**Formation energy and volume per atom for a set of crystals that contain oxygen**

Collected here are the formation energy and volume per atom of 9 crystals that contain oxygen, as obtained from SevenNet-0 calculations in SevenNet.

| crystal | structure | formation energy (eV/atom) | volume per atom (Å³) |
|---|---|---|---|
| ZrHfNb2O8 | P-4m2 | -2.86 | 11.3 |
| Ba2HfTiO6 | P4/mmm | -3.27 | 14.0 |
| Ta6O13 | C2/m | -2.70 | 13.8 |
| Na2SO | P31m | -1.01 | 18.3 |
| SiGePb2O8 | C2/m | -1.35 | 11.6 |
| In2GeSnO6 | R3 | -1.45 | 13.3 |
| HfSi3PbO9 | P-6c2 | -2.79 | 14.1 |
| LuTa2AlO8 | Immm | -3.08 | 11.8 |
| HfTi2O6 | C2 | -3.13 | 20.7 |

HfTi2O6 has the largest volume per atom in the table, 20.7 Å³, and ZrHfNb2O8 the smallest volume per atom, 11.3 Å³. Within this set, the formation energy and the volume per atom do not follow each other in any clear way. LuTa2AlO8 and HfTi2O6 have nearly the same formation energy, -3.08 eV/atom and -3.13 eV/atom, but clearly different volume per atom, 11.8 Å³ and 20.7 Å³.